For 8 crystals of two elements, the density and formation energy were calculated with PET-MAD-S 1.6+D3(BJ) using UPET 0.3.1, and the table gives the results.

```
crystal  structure  density (g/cm³)  formation energy (eV/atom)
Ge3N4        Fd-3m              6.6                      -0.153
Ge3N4        I-43d              5.8                      -0.188
InTe           R3m              5.7                      -0.466
SnS2         I-42d              3.8                      -0.499
SbI3           R-3              5.1                      -0.652
InSe         P-6m2              5.5                      -0.670
CdCl2     fluorite              4.5                      -1.209
MgF2      fluorite              3.5                      -3.730
```

Where the density is higher, the formation energy is usually higher too. Compare InSe with SnS2: the density is 5.5 g/cm³ against 3.8 g/cm³, while the formation energy is -0.670 eV/atom against -0.499 eV/atom, so InSe has the lower formation energy despite the higher density.